**Band gaps of crystals that contain lithium**

Calculated values (PBEsol, GPAW with local orbitals) of the band gaps for 14 crystals that contain lithium follow. Before these calculations, each structure was relaxed with PBE. The mean atomic mass is not a calculated result. It follows from the formula.

```
crystal     structure  mean atomic mass (u)  band gap (eV)
Li3PO4         Pmn2_1                  14.5            5.8
Li3VO4         Pmn2_1                  17.0            3.8
LiAlAs2O7          C2                  26.9            3.0
LiScAs2O7          C2                  28.5            3.4
Li2ZrMoO6          R3                  29.7            2.4
LiGaAs2O7          C2                  30.8            2.4
NaLiNb2O6        Cmmm                  31.2            1.4
NaLiNbPS6          R3                  34.6            0.7
LiNbS2       P6_3/mmc                  41.0            0.7
NaLiNbSbS6         R3                  43.7            0.5
NaLiBi2O6        Cmmm                  54.4            0.0
LiAu2P2        I4/mmm                  92.6            0.0
LiAu2As2       I4/mmm                 110.1            0.0
LiAu2Sb2       I4/mmm                 128.9            0.0
```

Averaged over the 8 crystals that contain oxygen, the band gap is 2.8 eV. For the remaining crystals it is 0.3 eV. On the whole, as mean atomic mass rises, band gap falls, with some departures. Compare LiScAs2O7 with LiAlAs2O7: mean atomic mass 28.5 u against 26.9 u, band gap 3.4 eV against 3.0 eV. The mean atomic mass of LiScAs2O7 is higher, yet its band gap is larger.